Crystals of space group P-6m2: computed minimum direct gaps

The table lists minimum direct gaps for 7 crystals of space group P-6m2, calculated at the PBEsol level with Quantum ESPRESSO. The geometries were relaxed with rev-vdW-DF2 prior to these calculations. The formula alone fixes the mean atomic mass, so this column is not a computed result.

| crystal | mean atomic mass (u) | minimum direct gap (eV) |
|---|---|---|
| WMo3Te6Se2 | 116.27 | 0.572 |
| AlGa2BN4 | 29.16 | 1.493 |
| WMoTe4 | 131.70 | 0.917 |
| AlB3N4 | 14.43 | 2.352 |
| ZnPbS2 | 84.17 | 1.103 |
| SiC | 20.05 | 1.827 |
| BN | 12.41 | 4.360 |

As a rule, though not strictly, the minimum direct gap falls as the mean atomic mass rises in this table. The tendency does not hold for WMoTe4 and WMo3Te6Se2. With a higher mean atomic mass (131.70 u against 116.27 u), WMoTe4 still has a larger minimum direct gap (0.917 eV against 0.572 eV). BN has the largest minimum direct gap in the table (4.360 eV), and WMo3Te6Se2 has the smallest minimum direct gap (0.572 eV). For the 3 crystals that contain boron, the mean minimum direct gap comes to 2.735 eV, while the other crystals give 1.105 eV.